FLEUR calculations with PBEsol gave the density of states near the Fermi level, net spin moment per atom and degree of spin polarisation near the Fermi level of the 11 crystals of space group R-3m tabulated below. Geometries come from a prior relaxation with PBE.

```
crystal	DOS within 0.2 eV of the Fermi level (states/eV per atom)	net moment per atom (μB)	degree of spin polarisation (%)
Co2NiCu	1.025	1.0	68.2
Fe4Pd	0.917	2.2	64.0
Fe4Ni	1.046	2.2	61.8
VCdN2	0.514	0.2	59.8
Fe4Pt	0.752	2.3	52.9
VCoN2	0.638	0.4	24.6
VMnN2	0.720	0.8	11.1
Mn2NF	0.540	1.5	7.7
Zr2Co3Os	1.183	0.1	7.1
GaFe3Bi	0.604	1.3	3.9
Mn2BrN	0.604	1.4	0.2
```

The net spin moment per atom is largest for Fe4Pt and smallest for Zr2Co3Os, at 2.3 μB and 0.1 μB. Knowing the degree of spin polarisation near the Fermi level says little here about the net spin moment per atom. Of the crystals, 4 contain iron. Their mean net spin moment per atom is 2.0 μB, against 0.8 μB for the rest.